Calculated gap between filled and empty levels and maximum atomic spin moment for point defects in crystals that contain germanium

For 7 point defects in crystals that contain germanium, we calculated the gap between filled and empty levels and maximum atomic spin moment with rSCAN, using GPAW, and collect the results here. Prior to these calculations, each structure was relaxed using PBE.

| crystal | crystal structure | defect | gap between filled and empty levels (eV) | max. spin moment of an atom (μB) |
|---|---|---|---|---|
| Ge3N4 | I-43d | N vacancy, cell of 27 atoms | 0.0 | 0.08 |
| Hf2GeO6 | C222 | 16.7% N | 0.9 | 0.29 |
| GeI2 | – | I vacancy, sheet, cell of 35 atoms | 0.6 | 0.06 |
| Si3Ge3N8 | C2 | Si vacancy (site 1 of 2), cell of 27 atoms | 0.5 | 0.28 |
| Si3Ge4Sn | R3m | Ge vacancy (site 8 of 8), cell of 47 atoms | 0.0 | 0.00 |
| Si5Ge8Sn3 | Cm | Sn vacancy (site 2 of 3), cell of 31 atoms | 0.0 | 0.01 |
| GeAsSe | – | Ge-on-As antisite, sheet, cell of 24 atoms | 0.7 | 0.16 |

Mean gap between filled and empty levels: 0.2 eV for the 3 crystals that contain silicon, 0.6 eV for the others. As the maximum atomic spin moment rises, the gap between filled and empty levels mostly rises too, though not in every case. Despite a maximum atomic spin moment of 0.08 μB, larger than the 0.06 μB of the I vacancy in GeI2, the N vacancy in Ge3N4 has a gap between filled and empty levels of 0.0 eV, which is smaller than the 0.6 eV of the I vacancy in GeI2.